Debye temperature and band gap of crystals that contain aluminium

I calculated the Debye temperature and band gap of 11 crystals that contain aluminium with LDA, using CP2K 2026.2, and collect the results in the table below. As is common for LDA, the calculated band gaps are expected to be smaller than measured ones.

| crystal | elastic Debye temperature (K) | band gap (eV) |
|---|---|---|
| Al4SbAs3 (Pm-3m) | 259 | 0.0 |
| GaAlSb2 (Pmn2_1) | 278 | 0.5 |
| Al2Ga2Sb3As (R3m) | 297 | 0.4 |
| LaAl2 (cubic Laves) | 373 | 0.0 |
| Al6SbAs4P (C222) | 390 | 1.2 |
| Al3Cu (Cu3Au type) | 421 | 0.0 |
| Al2GaInS6 (R3) | 426 | 1.6 |
| Al3Cu (C2/m) | 430 | 0.0 |
| AlInO3 (cubic perovskite) | 604 | 0.0 |
| Al3P2N (I-4m2) | 615 | 0.9 |
| Sc2AlN3 (P-3m1) | 933 | 0.2 |

The Debye temperature and the band gap show no consistent relation across these crystals. The crystals AlInO3 and Al3P2N have nearly the same Debye temperature, 604 K and 615 K, yet their band gaps differ clearly, 0.0 eV against 0.9 eV. Of the crystals in the table, 3 contain gallium. Their band gap averages 0.8 eV, against 0.3 eV for all others.